### Calculated bulk modulus and mean nearest-neighbour distance of crystals that contain phosphorus

UPET 0.3.1 was used with PET-OMAD-S to calculate the bulk modulus and mean nearest-neighbour distance of 15 crystals that contain phosphorus. The table gives the results. Whether all of these crystals can be made is not shown by such calculations. Some have never been more than hypothetical.

| crystal | structure | bulk modulus (GPa) | mean nearest-neighbour distance (Å) |
|---|---|---|---|
| B4SbP3 | P-43m | 140.34 | 2.0137 |
| AlGa2AsPN | C222_1 | 97.88 | 2.1128 |
| Ga3B2P5 | R3m | 101.62 | 2.1169 |
| Al2InAuP4 | Pmm2 | 81.21 | 2.3843 |
| NaPdPSe4 | I4/mcm | 19.43 | 2.3904 |
| Al7InAs3P5 | Cm | 74.40 | 2.3924 |
| Ca2AsP5 | Cm | 51.12 | 2.3924 |
| Al4As3P | Cc | 70.91 | 2.4132 |
| Ga3BiP2 | I-4m2 | 61.73 | 2.4354 |
| ZnInPTe | R3m | 55.59 | 2.4601 |
| ZnSnSbP | Cc | 55.88 | 2.4659 |
| In7SbAs5P | R3m | 52.82 | 2.6303 |
| Lu4Sb2AsP | P2/m | 59.90 | 2.8174 |
| K2AuP | Cmcm | 21.67 | 2.8313 |
| Sr2PI | R-3m | 29.20 | 3.1123 |

In most pairs of crystals, the one with the larger mean nearest-neighbour distance has the lower bulk modulus. Check Lu4Sb2AsP and NaPdPSe4 for yourself. Lu4Sb2AsP has the larger mean nearest-neighbour distance (2.8174 Å, against 2.3904 Å for NaPdPSe4), yet its bulk modulus (59.90 GPa) is higher than that of NaPdPSe4 (19.43 GPa).